## Calculated values of formation energy and band gap for crystals that contain lutetium

The table lists the formation energy and band gap of 12 crystals that contain lutetium, calculated with PBE in CP2K.

```
crystal	structure	formation energy (eV/atom)	band gap (eV)
LuTl3	Cu3Au type	-0.11	0.000
LuCo3B2	P6/mmm	-0.53	0.000
LuScPt2Bi2	R3m	-0.92	0.000
LuTaS4	P-4m2	-1.15	0.000
Lu2Sc3N5	Immm	-1.92	0.000
LuSc2N3	Immm	-1.94	0.000
LuGa3O6	R3	-2.17	2.534
LuNbPb2O6	Fm-3m	-2.22	2.184
LuScMn2O6	P-3m1	-2.67	0.000
LaLuV2O8	I-4m2	-2.98	2.892
LuSc2AlO6	R3	-3.34	4.438
LuY3O6	R3	-3.53	4.448
```

Crystals with a larger band gap mostly had a lower formation energy. Against this, LuGa3O6 had a larger band gap than LuScMn2O6 (2.534 eV and 0.000 eV), while its formation energy was higher (-2.17 eV/atom and -2.67 eV/atom). For the 6 entries that contain oxygen, the mean formation energy came to -2.82 eV/atom. For the others it came to -1.09 eV/atom.